This table holds distance to the site's neighbours and change in volume per atom of 11 point defects in crystals that contain silicon. None of it is measured. I calculated everything with MACE-MPA-0 in MACE 0.3.16.

```
crystal    crystal structure                      defect  mean distance to neighbours (Å)  change in volume (%)
WSiC2                    R3m   B-doped, cell of 28 atoms                           1.6908                 −3.14
Si2GeO6                   C2   B-doped, cell of 36 atoms                           1.4872                 −1.93
Si2PbN4                I-42d  Sb-doped, cell of 28 atoms                           2.0208                 −0.79
SiC                     P3m1   N-doped, cell of 40 atoms                           1.9456                 −0.52
Si4GeSn                 P3m1  Mg-doped, cell of 36 atoms                           2.5493                 −0.47
SiGe             zinc blende   S-doped, cell of 54 atoms                           2.4547                 −0.45
MgZnSi2O6                 R3  Ge-doped, cell of 40 atoms                           1.9107                  1.38
Ba3Si4              P4_2/mnm  Cs-doped, cell of 28 atoms                           3.5979                  3.14
WSi2                  I4/mmm                      25% As                           2.6657                  4.02
Si2Ge5Sn                  Cm                      20% In                           2.6598                  6.28
NiSi                   P2_13                      25% Sn                           2.5992                 12.87
```

Cs-doped Ba3Si4 has the largest distance to the site's neighbours in the table, 3.5979 Å. B-doped Si2GeO6 has the smallest, 1.4872 Å. Where the change in volume per atom is larger, the distance to the site's neighbours is mostly larger as well. Compare NiSi with 25% Sn and Cs-doped Ba3Si4. The change in volume per atom of NiSi with 25% Sn is larger (12.87 % against 3.14 %), but its distance to the site's neighbours, 2.5992 Å, is smaller than that of Cs-doped Ba3Si4, 3.5979 Å.